### Lattice parameter a, density of states near the Fermi level and density in a set of crystals of the CsCl type

For 13 crystals of the CsCl type, the lattice parameter a, density of states near the Fermi level and density were obtained from optB88-vdW calculations carried out with SIESTA 5.4.2, and the results are collected in the following table. Mean atomic masses are fixed by the chemical formula and therefore require no calculation.

| crystal | a (Å) | DOS within 0.2 eV of the Fermi level (states/eV per atom) | mean atomic mass (u) | density (g/cm³) |
|---|---|---|---|---|
| TiPd | 3.168 | 1.610 | 77.1 | 8.06 |
| PtRu | 3.121 | 1.506 | 148.1 | 16.17 |
| TiPt | 3.178 | 1.486 | 121.5 | 12.57 |
| ZrPd | 3.346 | 1.219 | 98.8 | 8.76 |
| ZnFe | 2.906 | 1.046 | 60.6 | 8.20 |
| HfPd | 3.316 | 0.949 | 142.5 | 12.98 |
| MnNi | 2.913 | 0.762 | 56.8 | 7.64 |
| LuHg | 3.589 | 0.697 | 187.8 | 13.49 |
| TaMo | 3.229 | 0.601 | 138.4 | 13.65 |
| MnPd | 3.117 | 0.560 | 80.7 | 8.85 |
| VRe | 3.041 | 0.479 | 118.6 | 14.01 |
| InAg | 3.527 | 0.403 | 111.3 | 8.43 |
| ZnCu | 2.955 | 0.244 | 64.5 | 8.30 |

The extremes of the lattice parameter a in this set are LuHg, at 3.589 Å, and ZnFe, at 2.906 Å, the former being the largest and the latter the smallest. As a rule, those crystals whose mean atomic mass is higher also have a lattice parameter a that is larger. Not every crystal fits. PtRu has a higher mean atomic mass than ZrPd (148.1 u against 98.8 u), but a smaller lattice parameter a (3.121 Å against 3.346 Å). Similarly, whereas TaMo has a higher mean atomic mass than InAg (138.4 u and 111.3 u respectively), the lattice parameter a of TaMo is smaller than that of InAg, with values of 3.229 Å and 3.527 Å. No monotonic trend in the lattice parameter a appears down the group in the series TiPd 3.168 Å, ZrPd 3.346 Å, HfPd 3.316 Å.